# Screening of crystals of space group P-31m that contain oxygen by mean nearest-neighbour distance and effective electron mass

This table brings together the mean nearest-neighbour distance and effective electron mass of 9 crystals of space group P-31m that contain oxygen. The numbers come from calculations with PBEsol in GPAW.

| crystal | mean nearest-neighbour distance (Å) | electron mass (mₑ) |
|---|---|---|
| MgPbSb4O12 | 2.0355 | 0.36 |
| BaSb2O6 | 2.0788 | 0.42 |
| SrBi2O6 | 2.1648 | 0.38 |
| CaPbSb4O12 | 2.0506 | 0.39 |
| CdSb2O6 | 2.0330 | 0.24 |
| CaSb2O6 | 2.0405 | 0.39 |
| ZnPbSb4O12 | 2.0356 | 0.32 |
| CdPbSb4O12 | 2.0467 | 0.32 |
| SrPbSb4O12 | 2.0604 | 0.39 |

Among these crystals, SrBi2O6 has the largest mean nearest-neighbour distance, at 2.1648 Å, while CdSb2O6 has the smallest mean nearest-neighbour distance, at 2.0330 Å. Crystals with a larger effective electron mass mostly have a larger mean nearest-neighbour distance as well, though the trend is not strict.

An exception to this trend shows up with CaPbSb4O12 and SrBi2O6. Although CaPbSb4O12 has the larger effective electron mass of the two (0.39 mₑ against 0.38 mₑ), its mean nearest-neighbour distance is smaller, at 2.0506 Å against 2.1648 Å. A clean group trend shows up in MgPbSb4O12 2.0355 Å, CaPbSb4O12 2.0506 Å, SrPbSb4O12 2.0604 Å. As one element moves down its group, the mean nearest-neighbour distance goes up each time.